Here you will find 15 films that contain germanium, each with its electron affinity, minimum direct gap and ionisation energy as calculated in GPAW at the HSE06@PBE level. Each crystal structure had first been relaxed with PBE, and these calculations build on that.

| crystal | crystal structure | film | electron affinity (eV) | minimum direct gap (eV) | ionisation energy (eV) |
|---|---|---|---|---|---|
| Si2Ge(001) | C2/m | 4.5 Å, H-capped | 2.979 | 2.6 | 5.47 |
| GeO2(100) | rutile | 4.5 Å | 5.835 | 4.2 | 9.97 |
| SiGeN2O(010) | Cc | 8.6 Å | 3.868 | 3.6 | 7.47 |
| ZrGeO4(100) | Cmmm | 13.2 Å | 6.293 | 2.7 | 9.00 |
| CaMgGe(110) | half-Heusler | 14.4 Å | 2.780 | 1.2 | 3.90 |
| Si3GeO8(010) | Immm | 9.1 Å | 4.362 | 4.8 | 9.16 |
| Si2Ge3Sn(010) | Imm2 | 18.4 Å, H-capped | 3.514 | 1.1 | 4.47 |
| Ba6SiGeI4(010) | Fdd2 | 7.1 Å | 1.833 | 1.0 | 2.80 |
| Si4GeSn(100) | Imm2 | 4.0 Å, H-capped | 2.909 | 2.3 | 5.17 |
| Si2GeN4(010) | P2_1/m | 6.0 Å | 4.229 | 2.8 | 7.03 |
| SiGe4(001) | C2/m | 16.5 Å, H-capped | 3.491 | 1.4 | 4.90 |
| Ge15P2N18(0001) | – | 8 Å, P at the surface | 4.500 | 2.1 | 6.59 |
| GeSnSe2(11-20) | R3m | 6.2 Å | 3.965 | 1.5 | 4.97 |
| SiGeO4(010) | Cmmm | 6.2 Å | 5.277 | 4.1 | 9.35 |
| LiGeBO4(100) | I-4 | 9.1 Å | 3.495 | 5.1 | 8.56 |

In general, where the electron affinity is larger, the ionisation energy is higher too, with some exceptions. Si2Ge3Sn(010) does not fit this tendency. Its electron affinity is larger than that of Si2Ge(001) (3.514 eV against 2.979 eV), yet its ionisation energy is lower (4.47 eV against 5.47 eV). Splitting the table helps here: 6 crystals contain oxygen, with a mean electron affinity of 4.855 eV, against 3.356 eV for the others.